**Band gap and ionisation energy in films with (110) faces**

This table covers 10 films with (110) faces. It gives their band gap and ionisation energy, calculated with HSE06@PBE. The program was GPAW. The atomic positions and cells were relaxed with r2SCAN before this step.

| crystal | crystal structure | film | band gap (eV) | ionisation energy (eV) |
|---|---|---|---|---|
| AlN(110) | zinc blende | 9.3 Å | 3.9 | 6.58 |
| MgTe2(110) | Pa-3 | 7.4 Å | 1.6 | 5.20 |
| TlI(110) | CsCl type | 8.9 Å | 2.3 | 5.92 |
| Si3Ge(110) | Cmcm | 12.7 Å, H-capped | 1.5 | 4.96 |
| InAgS2(110) | I-42d | 4.2 Å | 3.1 | 6.89 |
| Nb2O5(110) | C2/m | 7.3 Å | 4.6 | 7.95 |
| Na2Se(110) | antifluorite | 9.7 Å | 2.9 | 5.25 |
| BeSe(110) | zinc blende | 3.7 Å | 4.5 | 6.93 |
| GaAs(110) | zinc blende | 12.1 Å | 1.5 | 5.27 |
| LiMgAs(110) | half-Heusler | 6.6 Å | 1.9 | 4.99 |

The ionisation energy ranges from 4.96 eV for Si3Ge(110) to 7.95 eV for Nb2O5(110). In most cases a higher ionisation energy goes with a larger band gap. This is a tendency, not a law. Not every pair fits. For GaAs(110) the ionisation energy is 5.27 eV and the band gap is 1.5 eV. For LiMgAs(110) they are 4.99 eV and 1.9 eV. The band gap of GaAs(110) is smaller, although its ionisation energy is higher. A close ionisation energy does not imply a close band gap. For MgTe2(110) the values are 5.20 eV and 1.6 eV. For Na2Se(110) they are 5.25 eV and 2.9 eV.